Below are band gap and electron affinity of 14 single layers. All values were calculated with vdW-DF-cx in SIESTA. The input structures are PBE+D3(BJ) relaxed structures.

| crystal | band gap (eV) | electron affinity (eV) |
|---|---|---|
| Sc2Te3 | 0.47 | 4.763 |
| MnBi2Te4 | 0.79 | 3.876 |
| Sb2Te3 | 0.85 | 4.152 |
| PtSnSe4 | 0.87 | 4.746 |
| Sb2Se3 | 0.90 | 4.329 |
| BiSbTeSe2 | 0.97 | 4.770 |
| Bi2Te2Se | 0.99 | 4.465 |
| ZrHfS4 | 1.03 | 5.284 |
| ZrHf3S8 | 1.08 | 5.224 |
| Bi2Te3 | 1.15 | 4.256 |
| SnS2 | 1.51 | 5.308 |
| PtO2 | 1.67 | 5.437 |
| InS | 1.96 | 4.341 |
| LuYCl6 | 4.93 | 3.178 |

Between band gap and electron affinity the table shows no evident link. Band gap spans from 0.47 eV for Sc2Te3 to 4.93 eV for LuYCl6.